For 14 crystals that contain sodium, the formation energy and density were calculated with PBE+D4, using CP2K 2026.2. The values are collected below. The column for mean atomic mass is taken from the formula alone.

| crystal | formation energy (eV/atom) | mean atomic mass (u) | density (g/cm³) |
|---|---|---|---|
| Na3LiCl4 (Pm-3m) | -1.927 | 27.2 | 2.1 |
| Na5Mg (P-62m) | 0.041 | 23.2 | 1.1 |
| Rb2NaBiF6 (P4/mmm) | -2.588 | 51.7 | 4.3 |
| Na5In3O4 (I4/mmm) | -0.908 | 43.6 | 4.1 |
| NaF (rock salt) | -2.747 | 21.0 | 2.7 |
| KNa2SbS4 (I-42m) | -0.860 | 41.9 | 2.8 |
| Na3SbS4 (I-43m) | -0.819 | 39.9 | 2.9 |
| NaBiTeO (P4/nmm) | -0.769 | 93.9 | 6.9 |
| NaCaAlAs2 (Pmmm) | -0.044 | 48.0 | 2.8 |
| NaCaO2 (P4/mmm) | -1.850 | 23.8 | 2.9 |
| KNaBr3 (R-3c) | -1.385 | 60.4 | 3.1 |
| Na4SrSe2F2 (P4/mmm) | -1.717 | 41.7 | 2.5 |
| RbNa3Br4 (Pm-3m) | -1.742 | 59.3 | 3.1 |
| BaNaIn3P4 (P-43m) | -0.217 | 69.9 | 4.0 |

Of the crystals in the table, NaBiTeO has the highest density, 6.9 g/cm³, and Na5Mg the lowest, 1.1 g/cm³. As a tendency, the crystals with the higher mean atomic masses are also those with the higher densities, with some exceptions.

This does not hold for Na4SrSe2F2 against NaCaO2. With 41.7 u its mean atomic mass is higher than the 23.8 u of NaCaO2, but its density is lower: 2.5 g/cm³ compared with 2.9 g/cm³. Volume per atom: 27.9 Å³ for Na4SrSe2F2, 13.8 Å³ for NaCaO2. This explains why Na4SrSe2F2 is the less dense of the two although its atoms are heavier. Density is mass over volume, and here the volume wins. Taking only the 3 crystals that contain oxygen, the mean density comes to 4.6 g/cm³, against 2.9 g/cm³ for the remaining ones.